# Data on densities of states near the Fermi level for crystals of three elements

Using FLEUR at the PBEsol level, we calculated the densities of states near the Fermi level of 14 crystals of three elements. The table summarizes the results. Before the calculations, each crystal structure was relaxed with PBE. Mean atomic masses follow from the composition and are not outputs of the calculations.

| crystal | structure | mean atomic mass (u) | DOS within 0.2 eV of the Fermi level (states/eV per atom) |
|---|---|---|---|
| Ta2Co3Ru3 | Pmmm | 105.24 | 1.10 |
| Eu3CdO4 | Pm-3m | 79.04 | 0.92 |
| TiTa3P4 | Pm-3m | 89.33 | 0.71 |
| FeCoB2 | P2_1/m | 34.10 | 0.67 |
| Co3Pt2W5 | P4/mmm | 148.62 | 0.66 |
| MgTiHg6 | P-6m2 | 159.46 | 0.66 |
| TiWSi4 | Amm2 | 57.34 | 0.56 |
| TiVSi4 | Amm2 | 35.19 | 0.53 |
| ZrWN2 | P4/mmm | 75.77 | 0.53 |
| Pd8PI | P-4 | 100.92 | 0.47 |
| Mg2ZnAu3 | R-3m | 117.48 | 0.36 |
| Al4CuAg | P4/mmm | 46.56 | 0.31 |
| HfWTe8 | P422 | 138.31 | 0.31 |
| GaBBi2 | P3m1 | 124.62 | 0.24 |

Across these crystals, the density of states near the Fermi level does not follow the mean atomic mass in any evident way. Crystals that contain cobalt, 3 in number, average 0.81 states/eV per atom in density of states near the Fermi level, while the rest average 0.51 states/eV per atom. Ta2Co3Ru3 has the highest density of states near the Fermi level in the table at 1.10 states/eV per atom, while GaBBi2 has the lowest at 0.24 states/eV per atom.